Using VASP with LAK, band gap and effective electron mass were calculated for 11 crystals that contain silicon. The table gives the results. Relaxation of the structures was done separately, with PBE, before the runs listed here. The mean atomic mass is not a calculated result. It follows directly from the formula.

| crystal | band gap (eV) | electron mass (mₑ) | mean atomic mass (u) |
|---|---|---|---|
| Si2CO6 (C2) | 6.8 | 0.5 | 18.24 |
| TiSiCO6 (P2) | 4.2 | 2.9 | 20.44 |
| TiSiSnO6 (P1) | 4.0 | 1.0 | 32.30 |
| Ge2SiN4 (I-42d) | 3.3 | 0.3 | 32.77 |
| SiGeSn2O8 (C2) | 3.2 | 0.5 | 38.84 |
| SiGeSn2O8 (P3) | 3.2 | 0.5 | 38.84 |
| ZrSi4GeN8 (I-4) | 3.1 | 0.5 | 27.73 |
| Zr3Si3N8 (R3) | 3.0 | 1.0 | 33.57 |
| HfSiO4 (Pmmm) | 2.7 | 0.6 | 45.10 |
| SiGe3S8 (C2) | 2.2 | 0.7 | 41.87 |
| Si5SnC6 (P3m1) | 1.5 | 0.4 | 27.60 |

No clear relation between band gap and effective electron mass shows up in this table.